We calculated the maximum atomic spin moment and band gap of 9 crystals that contain oxygen with HSE03, running the calculations in the unnamed code. The table gathers the results. The structures used here were relaxed beforehand with PBEsol, another method. Unlike the other values, the mean atomic mass is simply worked out from the formula of each crystal.

| crystal | max. spin moment of an atom (μB) | band gap (eV) | mean atomic mass (u) |
|---|---|---|---|
| Sr3Ru2SnO9 (P4/mmm) | 1.099 | 0.0 | 48.51 |
| NbRuO4 (I-4m2) | 0.632 | 0.0 | 43.00 |
| Mn2Sb2O7 (Fd-3m) | 2.645 | 1.0 | 42.31 |
| Sr2MnGeO6 (P-3m1) | 2.609 | 3.7 | 39.88 |
| RbV2O5 (Pmmn) | 0.420 | 1.0 | 33.42 |
| Cr2FeO4 (spinel) | 3.334 | 0.0 | 31.98 |
| TiNiO3 (R-3) | 1.686 | 3.5 | 30.91 |
| MnNiC2O6 (R-3) | 4.260 | 4.1 | 23.36 |
| CrBO3 (R-3c) | 2.489 | 4.0 | 22.16 |

Sort the rows by mean atomic mass and the band gap mostly drops as you go, so a higher mean atomic mass usually means a smaller band gap. The trend breaks for Mn2Sb2O7 and Cr2FeO4: Mn2Sb2O7 has a higher mean atomic mass (42.31 u, against 31.98 u for Cr2FeO4), but the band gap of Mn2Sb2O7 is larger, at 1.0 eV against 0.0 eV. Calculations like these do not tell us whether all of these crystals can actually be made. Some of them exist only on paper.